Calculated band gap and effective electron mass for a set of crystals that contain tellurium

The following table summarizes calculated band gap and effective electron mass for 6 crystals that contain tellurium. The calculations employed MS2 as implemented in VASP 6.6.1. Structural relaxation preceded the present calculations and was carried out with rev-vdW-DF2. The mean atomic mass requires no calculation and is obtained from the chemical formula.

| crystal | mean atomic mass (u) | band gap (eV) | electron mass (mₑ) |
|---|---|---|---|
| WTe2 (P6_3/mmc) | 146 | 0.8 | 0.42 |
| WMoTe4 (P-6m2) | 132 | 0.8 | 0.46 |
| SnPbTeS (Amm2) | 121 | 0.5 | 0.14 |
| MoTeSe (P6_3mc) | 101 | 0.7 | 0.52 |
| Ge4SnTe4S (R3m) | 95 | 0.6 | 0.28 |
| Sc2TeSe2 (R3m) | 75 | 0.5 | 0.45 |

A higher mean atomic mass is, for the most part, accompanied by a larger band gap. This tendency is not without exceptions. Although SnPbTeS has the higher mean atomic mass (121 u against 95 u for Ge4SnTe4S), its band gap of 0.5 eV is smaller than that of Ge4SnTe4S, 0.6 eV.